# A table of density of states near the Fermi level, maximum shift of a host atom and outward shift of the neighbours for silicon vacancies in crystals that contain silicon

Let me start with what is in the table: 9 silicon vacancies in crystals that contain silicon and their density of states near the Fermi level, maximum shift of a host atom and outward shift of the neighbours, each value from a VASP calculation with PBEsol.

| crystal | crystal structure | defect | DOS within 0.4 eV of the Fermi level (states/eV per atom) | max. shift of a host atom (Å) | mean outward shift of neighbours (Å) |
|---|---|---|---|---|---|
| ZrWSi | P-62m | Si vacancy (next to 3 W and 6 Zr), cell of 26 atoms | 0.741 | 0.08 | 0.029 |
| HfTa2Si6 | C222 | Si vacancy (10-fold site), cell of 35 atoms | 0.315 | 0.16 | −0.021 |
| PdPtSi | I-4m2 | Si vacancy, cell of 23 atoms | 0.276 | 0.08 | −0.035 |
| TiWSi4 | F222 | Si vacancy (next to 9 Si, 3 Ti and 2 W), cell of 35 atoms | 0.337 | 0.17 | −0.044 |
| TiNiSi4 | R-3m | Si vacancy (10-fold site), cell of 23 atoms | 0.353 | 0.21 | −0.047 |
| NbReSi | P-62m | Si vacancy (6-fold site), cell of 26 atoms | 0.399 | 0.10 | −0.091 |
| Sr5Si3 | I4/mcm | Si vacancy (9-fold site), cell of 31 atoms | 0.456 | 0.20 | −0.166 |
| LaMg4Si3 | P4/mmm | Si vacancy (9-fold site), cell of 31 atoms | 0.351 | 0.33 | −0.328 |
| Si3GeSn2 | P3m1 | Si vacancy (next to 3 Ge and 1 Si), cell of 23 atoms | 0.212 | 1.92 | −0.546 |

On the whole, outward shift of the neighbours and maximum shift of a host atom pull in opposite directions, in the sense that crystals whose outward shift of the neighbours is larger mostly have a smaller maximum shift of a host atom. Not every pair fits. With −0.044 Å, the Si vacancy in TiWSi4 has a larger outward shift of the neighbours than the Si vacancy in NbReSi (−0.091 Å), and still its maximum shift of a host atom of 0.17 Å is larger than that of the Si vacancy in NbReSi, 0.10 Å.